Table of lattice parameter a, minimum direct gap and density for crystals of space group P4/mmm

For each of 7 crystals of space group P4/mmm the table gives lattice parameter a, minimum direct gap and density from PBE+D3(BJ) calculations run in Quantum ESPRESSO 7.5.

| crystal | a (Å) | minimum direct gap (eV) | density (g/cm³) |
|---|---|---|---|
| Na4SrSe2F2 | 4.354 | 1.546 | 2.6 |
| Na4SrS2F2 | 4.236 | 1.813 | 2.0 |
| K4SrSe2F2 | 4.695 | 1.308 | 2.3 |
| Na4SrTe2F2 | 4.560 | 0.841 | 2.9 |
| Rb4SrSe2F2 | 4.879 | 1.202 | 2.8 |
| LiLaO2 | 3.972 | 1.092 | 5.8 |
| Rb5PI2 | 6.091 | 0.721 | 2.7 |

No crystal in the table exceeds Na4SrS2F2 in minimum direct gap (1.813 eV), and none falls below Rb5PI2 (0.721 eV). A higher density generally goes with a smaller minimum direct gap here, though not in every case.

An exception: LiLaO2 has a higher density than Rb5PI2 (5.8 g/cm³ against 2.7 g/cm³), yet its minimum direct gap is larger (1.092 eV against 0.721 eV). If the table is split, the 3 crystals that contain sodium come to a mean minimum direct gap of 1.400 eV, the rest to 1.081 eV. Some of these crystals exist only on paper, and calculations of this kind do not show which of them can be made.